Calculations with PET-OMAD-S in UPET 0.3.1 supplied the c-axis thermal expansion coefficient at 300 K and Poisson's ratio shown for the 7 crystals of space group P3m1 that contain tellurium in this table.

| crystal | c-axis thermal expansion coefficient at 300 K (×10⁻⁶/K) | Poisson's ratio |
|---|---|---|
| Zn2CdTeSe2 | 8.10 | 0.3278 |
| Mg2TeS | 2.73 | 0.3794 |
| HgCdTe2 | 17.90 | 0.3654 |
| ZnBeCdTe3 | 20.44 | 0.3108 |
| MgZnBeTe3 | 7.23 | 0.3091 |
| MgZn2Te3 | 0.95 | 0.3168 |
| Zn2CdTeS2 | 7.81 | 0.3313 |

The Poisson's ratio ranges from 0.3091 for MgZnBeTe3 to 0.3794 for Mg2TeS. Plotted against each other, the Poisson's ratio and the c-axis thermal expansion coefficient at 300 K of these crystals scatter without a clear trend.